Point defects in crystals that contain zirconium: change in volume per atom and distance to the site's neighbours

For 15 point defects in crystals that contain zirconium, change in volume per atom and distance to the site's neighbours were calculated with MACE-MPA-0 using MACE. The results are given below.

```
crystal	crystal structure	defect	change in volume (%)	mean distance to neighbours (Å)
ZrC	rock salt	O-doped, cell of 32 atoms	-0.450	2.413
Zr2HfTiN4	R3m	25% Ta	-1.729	2.203
ZrTa6C7	R-3m	5.56% Mo	-0.203	2.241
ZrOs	CsCl type	25% Co	-1.723	2.832
ZrTiCN	R3m	Hf-doped, cell of 28 atoms	-0.335	2.268
Zr2CS	P6_3/mmc	12.5% N	-0.447	2.324
ZrAl3	I4/mmm	10% Hf	-0.185	2.893
Zr2Rh	I4/mcm	Au-doped, cell of 24 atoms	0.938	2.874
ZrHf3O8	Pmm2	Si-doped, cell of 24 atoms	-1.954	1.692
ZrTiSi4	F222	Al-doped, cell of 36 atoms	0.410	2.901
ZrHf4CN4	R3m	6.25% As	3.013	2.485
Zr6In2Co	P-62m	16.7% Mg	-0.144	3.119
Zr2N2O	Immm	25% V, +3% biaxial strain in the (100) plane	-6.033	2.025
ZrReSi	P-62m	Sc-doped, cell of 27 atoms	-0.174	2.875
Zr3HfN4	Pm-3m	C-doped, cell of 32 atoms	0.305	2.278
```

The largest distance to the site's neighbours in the table belongs to Zr6In2Co with 16.7% Mg (3.119 Å), the smallest to Si-doped ZrHf3O8 (1.692 Å). In general, where the distance to the site's neighbours is larger, the change in volume per atom is larger too.

Compare ZrOs with 25% Co (distance to the site's neighbours 2.832 Å, change in volume per atom -1.723 %) with ZrTa6C7 with 5.56% Mo (distance to the site's neighbours 2.241 Å, change in volume per atom -0.203 %). Here the crystal with the larger distance to the site's neighbours has the smaller change in volume per atom. For the subset of 4 crystals that contain hafnium, the average distance to the site's neighbours is 2.164 Å. The complementary subset averages 2.615 Å.